Computed mean nearest-neighbour distance, formation energy and density for crystals of three elements

The table lists the mean nearest-neighbour distance, formation energy and density of 12 crystals of three elements, calculated with PET-OMAD-S in UPET 0.3.1.

| crystal | mean nearest-neighbour distance (Å) | formation energy (eV/atom) | density (g/cm³) |
|---|---|---|---|
| HfZnAu2 (Heusler) | 2.8109 | −0.468 | 15.486 |
| NbSbS4 (Cmmm) | 2.4645 | −0.482 | 4.198 |
| In2AsN (Cm) | 2.2841 | −0.010 | 6.324 |
| SiGePb2 (C2/m) | 2.5538 | 0.304 | 7.010 |
| ZnCd3S4 (P3m1) | 2.4460 | −0.659 | 4.723 |
| Nb6AlBi (Pm-3) | 2.6357 | −0.111 | 9.178 |
| Ir3RuSi8 (Cmmm) | 2.4351 | −0.511 | 8.273 |
| CuBTe2 (I-42d) | 2.3494 | 0.163 | 6.422 |
| TiVGe2 (Cmmm) | 2.5343 | −0.343 | 6.879 |
| Zn3PbS4 (R3m) | 2.3763 | −0.654 | 4.998 |
| Pb5SeS4 (Immm) | 2.9483 | −0.542 | 7.859 |
| Ti2SnC (P6_3/mmc) | 2.3243 | −0.829 | 6.470 |

The formation energy ranges from −0.829 eV/atom for Ti2SnC to 0.304 eV/atom for SiGePb2. Sorting by formation energy leaves the density without a recognizable pattern. Among the 4 crystals that contain sulfur, the mean formation energy is −0.584 eV/atom, against −0.226 eV/atom for all other entries.